## Crystals of two elements: mean nearest-neighbour distance, static permittivity and electronic permittivity

Calculated values of mean nearest-neighbour distance, static permittivity and electronic permittivity are given for 9 crystals of two elements. The calculations used r2SCAN+D4 in the unnamed plane-wave code.

```
crystal    structure  mean nearest-neighbour distance (Å)  static relative permittivity  electronic relative permittivity
ZnF2        P4_2/mnm                                 2.01                             7                              2.42
SiO2        P4_2/mnm                                 1.76                            10                              3.25
Si3N4         P6_3/m                                 1.73                             8                              4.00
MgSe             R3m                                 2.57                             7                              4.24
MgS        NiAs type                                 2.60                            13                              4.94
BeS      zinc blende                                 2.10                             7                              4.96
Li3N          P6/mmm                                 2.00                            10                              5.11
ZnS         wurtzite                                 2.32                             8                              5.38
SiC         wurtzite                                 1.88                            10                              6.57
```

Of all the entries, MgS has the largest mean nearest-neighbour distance, at 2.60 Å. The smallest mean nearest-neighbour distance, 1.73 Å, is found for Si3N4. Sorting by mean nearest-neighbour distance does not bring the electronic permittivity into any clear order. A similar mean nearest-neighbour distance does not mean a similar electronic permittivity. For ZnF2 and Li3N the mean nearest-neighbour distance is 2.01 Å and 2.00 Å, but the electronic permittivity is 2.42 and 5.11.